## Formation energy and lattice parameter a across crystals with the zinc-blende structure

The following table gathers the formation energy and lattice parameter a of 12 crystals with the zinc-blende structure. All values come from calculations with AM05, carried out in VASP 6.6.1.

```
crystal  formation energy (eV/atom)  a (Å)
MgS                           −1.33   5.67
ZnTe                          −0.41   6.09
PtSi                          −0.35   5.37
SiC                           −0.26   4.36
HfC                           −0.25   4.99
ZrC                           −0.19   5.05
HgTe                          −0.18   6.54
SiGe                           0.02   5.56
GeSn                           0.02   6.14
RhGe                           0.08   5.44
SnC                            0.77   5.03
CrSi                           1.20   5.39
```

For these crystals, knowing the lattice parameter a tells us little about the formation energy, since the two are not clearly related here. The formation energy ranges from −1.33 eV/atom for MgS up to 1.20 eV/atom for CrSi. The crystals RhGe and CrSi have nearly the same lattice parameter a, 5.44 Å and 5.39 Å, yet their formation energy differs clearly, at 0.08 eV/atom for RhGe and 1.20 eV/atom for CrSi.